# Films that contain arsenic compared by density of states near the Fermi level and net spin moment per atom

We calculated the density of states near the Fermi level and net spin moment per atom of 8 films that contain arsenic with LDA, running the calculations in SIESTA 5.4.2. The table gathers the results. The structures used here were relaxed beforehand with PBEsol, another method.

```
crystal	crystal structure	film	DOS within 0.2 eV of the Fermi level (states/eV per atom)	net moment per atom (μB)
BaCr2As2(101)	I4/mmm	3.8 Å	0.52	1.570
Fe2Sb3As(010)	–	13 Å, As at the surface	0.67	0.197
Mn3Sb2As(10-10)	–	10 Å, As at the surface	0.76	1.508
KMnFeAs2(110)	Cmme	4.9 Å	0.77	0.850
CaMnFeAs2(100)	I-4m2	5.7 Å	0.79	0.889
BaCoNiAs2(100)	I-4m2	4.0 Å	0.84	0.111
MnGaFeAs(001)	P2_1	14.0 Å	0.88	0.906
MnCoAs(100)	Pmm2	8.8 Å	1.01	1.038
```

Scanning the net spin moment per atom column, you will find the largest value for BaCr2As2(101), at 1.570 μB, and the smallest for BaCoNiAs2(100), at 0.111 μB. The density of states near the Fermi level and the net spin moment per atom do not follow each other in any clear way across these crystals. Compare Mn3Sb2As(10-10) and KMnFeAs2(110). Their density of states near the Fermi level is almost identical (0.76 states/eV per atom and 0.77 states/eV per atom), while their net spin moment per atom differs clearly (1.508 μB and 0.850 μB).